### Minimum direct gap and formation energy across crystals that contain barium

The rows hold 16 crystals that contain barium. Their minimum direct gap and formation energy are calculated values, obtained with PBE+D3 in CP2K. Mean atomic mass comes from the formula alone, not from the calculations.

```
crystal              minimum direct gap (eV)  formation energy (eV/atom)  mean atomic mass (u)
BaF2 (fluorite)                         6.80                       -3.92                  58.4
Ba3Mg2ZnB3O9F3 (R3)                     4.11                       -2.83                  36.2
Ba3CaMg2B3O9F3 (R3)                     4.10                       -2.99                  35.0
Ba2O3 (I4_1md)                          3.02                       -2.13                  64.5
Cs2BaPbCl6 (P4/mmm)                     2.72                       -2.08                  82.3
BaSe (rock salt)                        2.35                       -2.10                 108.2
Ba2SbPO6 (Fm-3m)                        2.26                       -2.10                  52.3
Cs2BaPbBr6 (P4/mmm)                     2.26                       -1.92                 109.0
Ba2BiSbO6 (R-3)                         2.15                       -1.99                  70.1
Cs2BaPbI6 (P4/mmm)                      1.76                       -1.65                 137.2
BaLi4Se2I2 (P4/mmm)                     1.40                       -1.45                  64.1
Ba2Al2HgO6 (R-3m)                       1.03                       -2.19                  56.8
BaGeO3 (R32)                            0.94                       -1.82                  51.6
Ba2Ga2HgO6 (R-3m)                       0.68                       -1.75                  64.6
BaCa2Sb2 (Cmc2_1)                       0.62                       -1.08                  92.2
Ba2In2HgO6 (R-3m)                       0.33                       -1.43                  72.8
```

No crystal in the table exceeds BaF2 in minimum direct gap, at 6.80 eV. None falls below Ba2In2HgO6, at 0.33 eV. Sort the rows by formation energy, and the minimum direct gap mostly falls. Cs2BaPbBr6 and Ba2Al2HgO6 go against this. Cs2BaPbBr6 has the higher formation energy (-1.92 eV/atom against -2.19 eV/atom) but the larger minimum direct gap (2.26 eV against 1.03 eV).

Not every crystal here is known to be makeable. Calculations of this kind cannot tell, and some exist only on paper.